**Computed change in volume per atom, distance to the site's neighbours and maximum gap near the Fermi level for point defects in crystals that contain tellurium**

This table covers 15 point defects in crystals that contain tellurium. The change in volume per atom, distance to the site's neighbours and maximum gap near the Fermi level shown for each were computed with PBEsol, and the runs were done in the unnamed code.

| crystal | crystal structure | defect | change in volume (%) | mean distance to neighbours (Å) | max. gap near the Fermi level (eV) |
|---|---|---|---|---|---|
| CdCuAgSiTe4 | I-4 | 20% Pb | 3.73 | 3.0640 | 0.23 |
| MgZn2Te3 | Imm2 | In-doped, cell of 30 atoms | 2.71 | 2.9022 | 1.22 |
| MgZn3Te4 | Pmm2 | Cd-doped, cell of 32 atoms | 1.30 | 2.7837 | 1.34 |
| MgCd3Te4 | R3m | In-doped, cell of 32 atoms | 1.27 | 2.8952 | 0.71 |
| MgHgTeSe | R3m | Sb-doped, cell of 28 atoms | 0.94 | 2.7334 | 0.35 |
| ZnCdTe2 | P3m1 | 8.33% In | 0.79 | 2.8548 | 0.57 |
| CdCu2SiTe4 | I-42m | Sb-doped, cell of 32 atoms | -0.11 | 2.5869 | 0.28 |
| CsGdCdTe3 | Cmcm | Sb-doped, cell of 36 atoms | -0.38 | 2.9990 | 0.41 |
| ZnTe | wurtzite | Pd-doped, cell of 36 atoms | -0.49 | 2.6043 | 0.92 |
| TaCu3Te4 | P-43m | Se-doped, cell of 32 atoms | -0.78 | 2.4402 | 0.99 |
| CdTe | wurtzite | 5.56% Ge | -1.27 | 2.6128 | 0.44 |
| Mg2Zn3Te5 | R3m | As-doped, cell of 40 atoms | -1.31 | 2.5432 | 1.33 |
| GaAgTe2 | I-42d | 6.25% As | -1.58 | 2.4724 | 0.24 |
| ZnBeTe2 | I-42d | B-doped, cell of 32 atoms | -2.07 | 2.4043 | 1.08 |
| AlAgTe2 | I-42d | S-doped, cell of 32 atoms | -2.28 | 2.4282 | 1.09 |

The change in volume per atom and the distance to the site's neighbours tend to move in the same direction here, so crystals with a larger change in volume per atom generally have a larger distance to the site's neighbours. One exception is Cd-doped MgZn3Te4, with a change in volume per atom of 1.30 % and a distance to the site's neighbours of 2.7837 Å, compared with Sb-doped CsGdCdTe3, with a change in volume per atom of -0.38 % and a distance to the site's neighbours of 2.9990 Å. Its change in volume per atom is larger, but its distance to the site's neighbours is smaller. Of all the crystals listed, CdCuAgSiTe4 with 20% Pb has the largest distance to the site's neighbours (3.0640 Å) and B-doped ZnBeTe2 the smallest (2.4043 Å). If we split the table, the 6 crystals that contain cadmium come to a mean distance to the site's neighbours of 2.8354 Å, compared with 2.5902 Å for the remaining ones.